# Crystals of two elements and their refractive index and elastic constant C44

This table gives refractive index and elastic constant C44 for 7 crystals of two elements. The values are not measured. They were calculated with PBEsol, using VASP 6.6.1.

```
crystal    structure  long-wavelength refractive index  C44 (GPa)
AgBr       rock salt                               2.5        6.8
BaF2        fluorite                               1.5       26.2
AlSb     zinc blende                               3.5       36.8
Y2S3           P-3m1                               2.7       44.2
LiH        rock salt                               2.2       48.5
BeS      zinc blende                               2.3       82.8
HfO2        P4_2/mnm                               2.2      106.1
```

The highest elastic constant C44 in the table belongs to HfO2 (106.1 GPa), and the lowest to AgBr (6.8 GPa). For these crystals, the refractive index and the elastic constant C44 are not related in any obvious way.